Crystals of two elements, calculated longitudinal speed of sound, density and volume per atom

The table below lists the longitudinal speed of sound, density and volume per atom of 6 crystals of two elements, calculated with revPBE in VASP.

| crystal | longitudinal speed of sound (km/s) | density (g/cm³) | volume per atom (Å³) |
|---|---|---|---|
| ScN | 9.66 | 4.18 | 11.72 |
| TiC | 9.93 | 4.81 | 10.33 |
| TiN | 9.85 | 5.27 | 9.75 |
| VC | 10.01 | 5.73 | 9.12 |
| ZrC | 8.11 | 6.49 | 13.21 |
| ZrN | 7.84 | 7.12 | 12.27 |

On the whole, the longitudinal speed of sound tended to be lower where the volume per atom was larger. TiC and TiN went against the tendency. The volume per atom was larger for TiC (10.33 Å³) than for TiN (9.75 Å³), while the longitudinal speed of sound of TiC (9.93 km/s) was higher than that of TiN (9.85 km/s). The longitudinal speed of sound ranged from 7.84 km/s for ZrN to 10.01 km/s for VC.